Point defects in crystals that contain scandium and their distance to the site's neighbours, change in volume per atom and maximum gap near the Fermi level

Here we collect the distance to the site's neighbours, change in volume per atom and maximum gap near the Fermi level of 6 point defects in crystals that contain scandium. The values come from calculations with PBE, run in VASP 6.6.1.

| crystal | crystal structure | defect | mean distance to neighbours (Å) | change in volume (%) | max. gap near the Fermi level (eV) |
|---|---|---|---|---|---|
| Sc2Al2InN5 | R3m | 20% O | 2.2491 | 0.401 | 1.498 |
| ScAl2InN4 | R-3m | 12.5% Si | 2.0177 | -0.693 | 1.218 |
| Sc3Al2InN6 | P3m1 | Fe-doped, cell of 36 atoms | 1.9700 | -1.257 | 1.176 |
| ScAlGa2O6 | R3 | Hf-doped, cell of 40 atoms | 2.0988 | 2.063 | 3.565 |
| ScAlGaN3 | P3m1 | 16.7% S | 2.3823 | 11.057 | 1.472 |
| Sc3In2N5 | C2/m | 11.1% Ti | 2.1902 | -0.926 | 1.263 |

The change in volume per atom and the distance to the site's neighbours tend to rise together. A larger change in volume per atom usually goes with a larger distance to the site's neighbours. ScAl2InN4 with 12.5% Si and Sc3In2N5 with 11.1% Ti go against this trend. ScAl2InN4 with 12.5% Si has the larger change in volume per atom of the two, -0.693 % against -0.926 %. Yet its distance to the site's neighbours is smaller: 2.0177 Å against 2.1902 Å. Of all crystals here, ScAlGaN3 with 16.7% S has the largest distance to the site's neighbours, with 2.3823 Å. At the other end is Fe-doped Sc3Al2InN6, with 1.9700 Å.